Calculated effective electron mass, effective hole mass and band gap for crystals of space group Cm

None of the values in this table are measured. The effective electron mass, effective hole mass and band gap of these 6 crystals of space group Cm come from AM05 calculations carried out in VASP 6.6.1. The structures used here had already been relaxed with another method, PBE. The mean atomic mass in the table is not a calculated result. It follows directly from the chemical formula.

\begin{tabular}{lrrrr}
\hline
crystal & electron mass (mₑ) & hole mass (mₑ) & mean atomic mass (u) & band gap (eV) \\
\hline
AlGa2As3 & 0.034 & 0.086 & 65.20 & 0.5 \\
Al2Ga2InAs5 & 0.039 & 0.096 & 68.28 & 0.5 \\
AlIn5P6 & 0.069 & 0.157 & 65.58 & 0.8 \\
AlB5P6 & 0.313 & 0.299 & 22.24 & 0.9 \\
TaVO5 & 3.408 & 2.212 & 44.56 & 1.6 \\
TaNbO5 & 0.589 & 2.161 & 50.55 & 2.2 \\
\hline
\end{tabular}

The ranking by effective electron mass carries over to effective hole mass without a single change. If we sort the table by effective electron mass, TaVO5 comes out on top with 3.408 mₑ and AlGa2As3 at the bottom with 0.034 mₑ.